**Point defects in crystals that contain barium: maximum gap near the Fermi level, change in volume per atom and maximum atomic spin moment**

Here the maximum gap near the Fermi level, change in volume per atom and maximum atomic spin moment of 8 point defects in crystals that contain barium are shown. Each value was calculated in the unnamed plane-wave code, with r2SCAN as the method.

| crystal | crystal structure | defect | max. gap near the Fermi level (eV) | change in volume (%) | max. spin moment of an atom (μB) |
|---|---|---|---|---|---|
| BaSi2 | Pnma | 6.25% Cl | 0.3 | 0.670 | 0.127 |
| Ba2YInTe5 | Cmc2_1 | Sb-doped, cell of 36 atoms | 0.5 | 0.077 | 0.355 |
| BaNiO2 | Cmcm | 25% Al | 0.8 | 0.607 | 0.511 |
| Ba2LaRuO6 | P-1 | F-doped, cell of 40 atoms | 0.8 | 0.368 | 1.726 |
| Ba2ZrO4 | I4/mmm | V-doped, cell of 35 atoms | 1.3 | −2.245 | 0.837 |
| BaO | NiAs type | Rb-doped, cell of 36 atoms | 3.0 | 0.472 | 0.066 |
| BaBe3O4 | P-62c | Cl-doped, cell of 64 atoms | 3.7 | 2.643 | 0.036 |
| BaSc2Se4O12 | P-1 | Bi-doped, cell of 38 atoms | 4.2 | 1.536 | 0.291 |

A larger change in volume per atom mostly goes with a smaller maximum atomic spin moment in this table, but not in every case. An exception to this tendency is formed by Bi-doped BaSc2Se4O12 and Rb-doped BaO. The change in volume per atom of Bi-doped BaSc2Se4O12 is larger (1.536 % against 0.472 %), yet its maximum atomic spin moment (0.291 μB) is larger than that of Rb-doped BaO (0.066 μB).